The following table gathers 20 oxygen vacancies. For each of them, the outward shift of the neighbours and maximum shift of a host atom were obtained by calculation with PBE in Quantum ESPRESSO.

```json
[
  {"crystal": "BaO2", "crystal structure": "I4/mmm", "defect": "O vacancy, cell of 23 atoms", "mean outward shift of neighbours (Å)": -0.49, "max. shift of a host atom (Å)": 0.488},
  {"crystal": "SrCaC2O6", "crystal structure": "Pmc2_1", "defect": "O vacancy (site 1 of 4), cell of 39 atoms", "mean outward shift of neighbours (Å)": -0.41, "max. shift of a host atom (Å)": 0.773},
  {"crystal": "Au2O3", "crystal structure": "Fdd2", "defect": "O vacancy (2-fold site), cell of 29 atoms", "mean outward shift of neighbours (Å)": -0.18, "max. shift of a host atom (Å)": 0.213},
  {"crystal": "ZrNbO4", "crystal structure": "P-4m2", "defect": "O vacancy (next to 2 Zr), cell of 23 atoms", "mean outward shift of neighbours (Å)": -0.18, "max. shift of a host atom (Å)": 0.180},
  {"crystal": "CO2", "crystal structure": "P4_12_12", "defect": "O vacancy, cell of 23 atoms", "mean outward shift of neighbours (Å)": -0.10, "max. shift of a host atom (Å)": 0.214},
  {"crystal": "LaNbSi2O8", "crystal structure": "I-4m2", "defect": "O vacancy (site 2 of 2), cell of 35 atoms", "mean outward shift of neighbours (Å)": -0.09, "max. shift of a host atom (Å)": 0.210},
  {"crystal": "ZnGa2O4", "crystal structure": "spinel", "defect": "O vacancy, cell of 27 atoms", "mean outward shift of neighbours (Å)": -0.09, "max. shift of a host atom (Å)": 0.341},
  {"crystal": "ZrHf3O8", "crystal structure": "Pmm2", "defect": "O vacancy (site 5 of 6), cell of 23 atoms", "mean outward shift of neighbours (Å)": -0.07, "max. shift of a host atom (Å)": 0.134},
  {"crystal": "Mg2Zn3CdO6", "crystal structure": "Cm", "defect": "O vacancy (site 6 of 6), cell of 23 atoms", "mean outward shift of neighbours (Å)": -0.04, "max. shift of a host atom (Å)": 0.141},
  {"crystal": "Mg3ZnO4", "crystal structure": "R-3m", "defect": "O vacancy (next to 3 Mg and 3 Zn), cell of 31 atoms", "mean outward shift of neighbours (Å)": -0.04, "max. shift of a host atom (Å)": 0.133},
  {"crystal": "Hf2TiGeO8", "crystal structure": "Cm", "defect": "O vacancy (site 1 of 8), cell of 35 atoms", "mean outward shift of neighbours (Å)": -0.03, "max. shift of a host atom (Å)": 0.105},
  {"crystal": "ScAl3O6", "crystal structure": "Cm", "defect": "O vacancy (next to 2 Al and 1 Sc), cell of 29 atoms", "mean outward shift of neighbours (Å)": -0.02, "max. shift of a host atom (Å)": 0.138},
  {"crystal": "ZrHfO4", "crystal structure": "Pc", "defect": "O vacancy (site 1 of 4), cell of 23 atoms", "mean outward shift of neighbours (Å)": 0.00, "max. shift of a host atom (Å)": 0.063},
  {"crystal": "Mg2ZnCdO4", "crystal structure": "P4/mmm", "defect": "O vacancy (next to 4 Mg and 2 Zn), cell of 31 atoms", "mean outward shift of neighbours (Å)": 0.00, "max. shift of a host atom (Å)": 0.302},
  {"crystal": "MgO", "crystal structure": "rock salt", "defect": "O vacancy, cell of 53 atoms", "mean outward shift of neighbours (Å)": 0.01, "max. shift of a host atom (Å)": 0.012},
  {"crystal": "Li2O", "crystal structure": "antifluorite", "defect": "O vacancy, cell of 47 atoms", "mean outward shift of neighbours (Å)": 0.08, "max. shift of a host atom (Å)": 0.077},
  {"crystal": "Ba2SrTi3O9", "crystal structure": "P4mm", "defect": "O vacancy (site 5 of 6), cell of 29 atoms", "mean outward shift of neighbours (Å)": 0.11, "max. shift of a host atom (Å)": 0.143},
  {"crystal": "Hf2TiVO8", "crystal structure": "P2/m", "defect": "O vacancy (next to 1 Hf and 2 V), cell of 23 atoms", "mean outward shift of neighbours (Å)": 0.26, "max. shift of a host atom (Å)": 0.318},
  {"crystal": "ZnBeO2", "crystal structure": "P3m1", "defect": "O vacancy (next to 1 Be), cell of 35 atoms", "mean outward shift of neighbours (Å)": 0.31, "max. shift of a host atom (Å)": 0.314},
  {"crystal": "Ta3VO10", "crystal structure": "Amm2", "defect": "O vacancy (site 5 of 6), cell of 27 atoms", "mean outward shift of neighbours (Å)": 0.48, "max. shift of a host atom (Å)": 0.537}
]
```

Of all the crystals in the table, the O vacancy in Ta3VO10 has the largest outward shift of the neighbours, 0.48 Å, and the O vacancy in BaO2 the smallest, −0.49 Å. One looks in vain here for a clear link between the maximum shift of a host atom and the outward shift of the neighbours.